The mean nearest-neighbour distance, band gap, formation energy and maximum zone-centre phonon frequency without LO shift shown here for 12 crystals that contain lead were not measured but calculated, with rVV10 as implemented in the unnamed code.

| crystal | structure | mean nearest-neighbour distance (Å) | band gap (eV) | formation energy (eV/atom) | max. phonon at Γ, no LO shift (cm⁻¹) |
|---|---|---|---|---|---|
| SnPbTeC | R3m | 2.4187 | 0.00 | 0.7474 | 526.4 |
| AlSiPbH | P3m1 | 2.1175 | 0.00 | 0.2294 | 1344.3 |
| HgPbTe2 | P3m1 | 2.9509 | 0.22 | -0.0793 | 127.3 |
| HgPbSe2 | P3m1 | 2.7811 | 0.24 | -0.1958 | 160.9 |
| GePbSe3 | P3m1 | 2.7962 | 0.00 | -0.2059 | 197.1 |
| HgPbS2 | P3m1 | 2.6652 | 0.52 | -0.2895 | 254.9 |
| SnPbTeSe | R3m | 3.1298 | 0.22 | -0.4343 | 120.0 |
| ScPbSbBr2 | P-6m2 | 3.0108 | 0.39 | -0.5143 | 285.3 |
| ZnPb3O4 | P4/mmm | 2.2208 | 0.00 | -1.1355 | 507.0 |
| PbBr2 | R-3m | 3.0834 | 2.27 | -1.1766 | 122.7 |
| SnPbO2 | P4mm | 2.2807 | 0.76 | -1.3534 | 413.2 |
| GeSnPb2F8 | P4mm | 2.2645 | 3.42 | -2.4091 | 478.6 |

For the series HgPbS2 0.52 eV, HgPbSe2 0.24 eV, HgPbTe2 0.22 eV, which differed only in one element taken from successive periods of the same group, the band gap decreased each time. On the whole, the band gap decreased as the formation energy increased, so that crystals with a higher formation energy mostly had a smaller band gap. An exception to this tendency was HgPbSe2: its formation energy was higher than that of ZnPb3O4 (-0.1958 eV/atom against -1.1355 eV/atom), yet its band gap was larger (0.24 eV against 0.00 eV).